The table below lists the band gap, volume per atom and density of 12 crystals that contain lithium, all calculated with PBE in VASP 6.6.1.

\begin{tabular}{lrrrr}
\hline
crystal & structure & band gap (eV) & volume per atom (Å³) & density (g/cm³) \\
\hline
K2LiSb & Cmcm & 0.801 & 36.282 & 2.37 \\
LiLaBi2 & P4/nmm & 0.000 & 28.677 & 8.16 \\
KLi2PS4 & I-42m & 2.463 & 21.902 & 2.01 \\
Li2MgGe2Sn & R3m & 0.000 & 21.496 & 3.89 \\
CsLiTa2O6 & Pmm2 & 2.747 & 19.483 & 5.09 \\
Li9Ge4 & P6\_3/mmc & 0.000 & 15.670 & 2.88 \\
Li4Cl3F & Pm-3m & 5.940 & 15.207 & 2.09 \\
LiZr2AsO6 & P4/mmm & 0.460 & 13.775 & 4.34 \\
NaLiBi2O6 & Cmmm & 0.000 & 13.761 & 6.56 \\
Li2AlAgN2 & Pmn2\_1 & 0.366 & 10.738 & 4.56 \\
LiGeB4 & Pmmm & 0.000 & 9.555 & 3.56 \\
LiCuH2 & I-42d & 1.879 & 8.610 & 3.50 \\
\hline
\end{tabular}

There is no obvious tendency linking volume per atom and density among these crystals. Recall that density is mean atomic mass over volume per atom. In u and Å³ this ratio needs a factor of 1.6605 to come out in g/cm³. If we sort by volume per atom, K2LiSb comes out on top with 36.282 Å³ and LiCuH2 ends up last with 8.610 Å³.